Barium-doped crystals: density of states near the Fermi level and change in volume per atom

Below are 15 barium-doped crystals with their density of states near the Fermi level and change in volume per atom. The values come from calculations with r2SCAN, run in the unnamed plane-wave code.

| crystal | crystal structure | defect | DOS within 0.4 eV of the Fermi level (states/eV per atom) | change in volume (%) |
|---|---|---|---|---|
| YP | rock salt | Ba-doped, cell of 32 atoms | 0.14 | 2.8 |
| ThAu | Cmcm | Ba-doped, cell of 24 atoms | 1.00 | 2.3 |
| ThWB4 | Cmmm | Ba-doped, cell of 24 atoms | 0.23 | 2.1 |
| CaAl2Ni3 | P6/mmm | Ba-doped, cell of 36 atoms | 0.43 | 2.0 |
| LaPd2Ge2 | I4/mmm | Ba-doped, cell of 25 atoms | 0.56 | 1.8 |
| La2Mg17 | R-3m | Ba-doped, cell of 38 atoms | 0.44 | 1.7 |
| Sr4Sn2BiSbP4 | I4mm | Ba-doped, cell of 24 atoms | 0.27 | 1.5 |
| SrHfP2 | R-3m | Ba-doped, cell of 28 atoms | 0.12 | 1.3 |
| ThOs2B2 | Fddd | Ba-doped, cell of 30 atoms | 0.30 | 1.0 |
| Sr2TiFeO6 | Fm-3m | Ba-doped, cell of 40 atoms | 0.16 | 1.0 |
| SrCa5 | C2/m | Ba-doped, cell of 36 atoms | 1.11 | 0.5 |
| Ac3In | P6_3/mmc | Ba-doped, cell of 24 atoms | 1.06 | 0.5 |
| SrNb3O6 | R3m | Ba-doped, cell of 70 atoms | 0.40 | 0.4 |
| AcN | wurtzite | Ba-doped, cell of 36 atoms | 0.23 | −0.3 |
| CsAgF3 | I4/mcm | Ba-doped, cell of 30 atoms | 0.29 | −0.6 |

The largest value of the change in volume per atom is 2.8 %, for Ba-doped YP. The smallest is −0.6 %, for Ba-doped CsAgF3. Knowing the change in volume per atom does not help to predict the density of states near the Fermi level in this set.